This report covers 9 crystals of space group Pmmn that contain sulfur. Their lattice parameter c and mean nearest-neighbour distance were obtained from PBE+D3(BJ) calculations carried out in VASP 6.6.1 and are given in the following table. The mean atomic mass is included for reference. It is obtained from the formula and does not depend on the calculations.

```
crystal,mean atomic mass (u),c (Å),mean nearest-neighbour distance (Å)
ReMoS4,68,5.45,2.386
VMoS4,46,5.45,2.350
WMoS4,68,5.46,2.402
NbMoS4,53,5.60,2.415
TaMoS4,68,5.61,2.420
NbWS4,67,5.61,2.417
ZrMoS4,53,5.86,2.442
MoSnS4,57,6.21,2.446
GaSBr,61,7.67,2.455
```

A larger lattice parameter c is, for the most part, accompanied by a larger mean nearest-neighbour distance.